### Crystals that contain titanium and their densities of states near the Fermi level

We calculate the densities of states near the Fermi level of 10 crystals that contain titanium with PBE in FLEUR, and the following table reports the results. Before these calculations, we relax the crystal structures with PBEsol. The formula of each crystal fixes its mean atomic mass, so this column is not a computed result.

\begin{tabular}{lrrr}
\hline
crystal & structure & mean atomic mass (u) & DOS within 0.2 eV of the Fermi level (states/eV per atom) \\
\hline
HfTiN & Pmn2\_1 & 80.12 & 0.45 \\
TiTaN2 & P4/mmm & 64.21 & 0.45 \\
HfTiC2 & R-3m & 62.59 & 0.15 \\
TiGe & I-4m2 & 60.25 & 0.37 \\
TiTaNb2Co4 & Amm2 & 81.30 & 0.91 \\
Ti2AlB & P6\_3/mmc & 33.38 & 0.68 \\
HfTiSi4 & Amm2 & 56.45 & 0.23 \\
ZrHf2TiN4 & Cmmm & 69.01 & 0.36 \\
Ti3AlRu2 & P4/mmm & 62.12 & 0.62 \\
Ti2GeC & P6\_3/mmc & 45.09 & 0.40 \\
\hline
\end{tabular}

We find no clear connection between the density of states near the Fermi level and the mean atomic mass of these crystals. The mean density of states near the Fermi level is 0.30 states/eV per atom among the 4 crystals that contain hafnium and 0.57 states/eV per atom among the others. TiTaNb2Co4 shows the highest density of states near the Fermi level in the table (0.91 states/eV per atom), while HfTiC2 shows the lowest (0.15 states/eV per atom).